### Computed band gaps of crystals that contain oxygen

The table lists 10 crystals that contain oxygen together with their band gaps, calculated with HSE06@PBE in GPAW 26.7.0. All calculations use structures relaxed beforehand with PBE+D3(BJ). The mean atomic mass given in the table is not a result of the calculations but follows directly from the chemical formula.

```json
[
  {"crystal": "Bi4S3O3", "structure": "C2", "band gap (eV)": 1.39, "mean atomic mass (u)": 98},
  {"crystal": "SO2", "structure": "Pmc2_1", "band gap (eV)": 5.67, "mean atomic mass (u)": 21},
  {"crystal": "Sn3PbO4", "structure": "Amm2", "band gap (eV)": 0.69, "mean atomic mass (u)": 78},
  {"crystal": "SeO2", "structure": "Pmc2_1", "band gap (eV)": 4.96, "mean atomic mass (u)": 37},
  {"crystal": "KBH8O7", "structure": "P-1", "band gap (eV)": 6.25, "mean atomic mass (u)": 10},
  {"crystal": "GaInO2", "structure": "R3m", "band gap (eV)": 0.58, "mean atomic mass (u)": 54},
  {"crystal": "TeO2", "structure": "Pmc2_1", "band gap (eV)": 4.40, "mean atomic mass (u)": 53},
  {"crystal": "Nb2O5", "structure": "C2/m", "band gap (eV)": 4.13, "mean atomic mass (u)": 38},
  {"crystal": "Li4I2O", "structure": "I4/mmm", "band gap (eV)": 5.33, "mean atomic mass (u)": 43},
  {"crystal": "Al2CdSiO6", "structure": "P-3m1", "band gap (eV)": 2.12, "mean atomic mass (u)": 29}
]
```

The band gap ranges from 0.58 eV for GaInO2 to 6.25 eV for KBH8O7. A higher mean atomic mass goes, as a rule, with a smaller band gap.

Of Li4I2O and Al2CdSiO6, it is Li4I2O that has the higher mean atomic mass (43 u, against 29 u for Al2CdSiO6). Its band gap, however, is larger: 5.33 eV against 2.12 eV. The series SO2 5.67 eV, SeO2 4.96 eV, TeO2 4.40 eV differs in one element only, taken from successive periods of the same group. The band gap decreases monotonically along it.